Ionisation energy, band gap and electron affinity of films that contain oxygen

Listed are 6 films that contain oxygen together with their ionisation energy, band gap and electron affinity. The values were calculated in SIESTA 5.4.2 with vdW-DF-cx.

```
crystal          crystal structure    film  ionisation energy (eV)  band gap (eV)  electron affinity (eV)
Ta2O5(010)                    Cmmm   6.5 Å                     5.5            1.8                     3.7
ZnO(001)                 rock salt   6.4 Å                     4.9            1.0                     3.9
TiO2(100)                     C2/m  17.6 Å                     7.5            2.7                     4.7
InGaZnO4(11-20)                R3m   8.2 Å                     6.1            1.3                     4.8
GeO2(100)                 P4_32_12   5.0 Å                     8.4            3.2                     5.2
SnO2(001)                   rutile   4.8 Å                     6.2            0.2                     6.0
```

A tendency can be seen for the ionisation energy to be higher in those crystals whose electron affinity is larger. One departure from this pattern concerns ZnO(001) and Ta2O5(010). The electron affinity of ZnO(001) is larger (3.9 eV against 3.7 eV), while its ionisation energy is lower (4.9 eV against 5.5 eV).